### Crystals of space group P3m1: density and volume per atom

For 14 crystals of space group P3m1, the table gives the density and volume per atom that PBEsol calculations in GPAW 26.7.0 yield. The mean atomic mass in the table follows from the formula rather than from the calculations.

```
crystal        density (g/cm³)  volume per atom (Å³)  mean atomic mass (u)
Cr3Re7                  17.621                 13.75                   146
Bi4P2Te5Se               7.755                 28.82                   135
Hg6SeS5                  7.627                 26.18                   120
YAuSe2                   7.081                 26.02                   111
Cd2SnTeSe2               6.994                 24.89                   105
AlGaIn4Sb2As4            5.369                 28.33                    92
LaLuSc2Se6               5.915                 24.64                    88
Co7Cu2Ag3                9.688                 12.33                    72
Ga3AlAs4                 4.836                 23.00                    67
Cu2AsCl                  5.955                 16.55                    59
ZrSi5Ge6                 4.116                 22.44                    56
Zn2CdO3                  6.157                 13.09                    49
Ti4WCN4                  7.490                  9.83                    44
MgZn3O4                  4.991                 11.83                    36
```

The volume per atom and the mean atomic mass tend to rise together: a larger volume per atom usually comes with a higher mean atomic mass. AlGaIn4Sb2As4 runs against this tendency: its volume per atom is larger than that of Cr3Re7 (28.33 Å³ against 13.75 Å³), yet its mean atomic mass is lower (92 u against 146 u). The volume per atom ranges from 9.83 Å³ for Ti4WCN4 to 28.82 Å³ for Bi4P2Te5Se. Crystals that contain selenium, 5 in this table, reach a mean volume per atom of 26.11 Å³, while the others average 16.79 Å³. These calculations leave open whether every crystal here can be made. Some of them exist only on paper.